**Calculated shear modulus, elastic constant C13 and maximum zone-centre phonon frequency without LO shift of crystals of space group I4mm that contain oxygen**

For 17 crystals of space group I4mm that contain oxygen, the shear modulus, elastic constant C13 and maximum zone-centre phonon frequency without LO shift were calculated with MACE-MPA-0 using MACE 0.3.16, and the results are collected in the following table.

```
crystal,shear modulus (GPa),C13 (GPa),"max. phonon at Γ, no LO shift (cm⁻¹)"
SrGdCuO4,61.5,112.53,620.67
ScBiTeO2,26.7,47.33,455.69
Sr3NbAlO7,58.5,84.48,723.40
Ba3TaRhO7,46.5,73.18,619.42
HfGeN2O,40.2,101.07,800.78
BaSrRuO4,40.5,77.89,525.93
La3YCl4O4,18.1,46.76,509.91
ZrNbPb2O6,27.9,80.63,698.96
CaLaAlO4,87.9,124.20,678.51
KLi2CuO2,16.8,30.54,628.00
Sr3VMoO7,58.8,93.79,575.33
Ba3RhSbO7,45.7,69.61,589.97
Ca4BiSbO,31.2,23.57,291.19
BaSrNbO4,30.9,63.70,502.18
SmYCuO4,56.5,69.95,520.67
CaGdCuO4,64.8,130.89,683.32
LaCeTeO2,39.5,34.59,378.03
```

In this set, HfGeN2O stands at the top in maximum zone-centre phonon frequency without LO shift, with 800.78 cm⁻¹, and Ca4BiSbO at the bottom, with 291.19 cm⁻¹. A higher elastic constant C13 usually goes together with a higher maximum zone-centre phonon frequency without LO shift in this table. A case that does not fit is that of SmYCuO4 and KLi2CuO2. The elastic constant C13 is 69.95 GPa for SmYCuO4 and 30.54 GPa for KLi2CuO2, and the maximum zone-centre phonon frequency without LO shift is 520.67 cm⁻¹ and 628.00 cm⁻¹, so the crystal with the higher elastic constant C13 here has the lower maximum zone-centre phonon frequency without LO shift.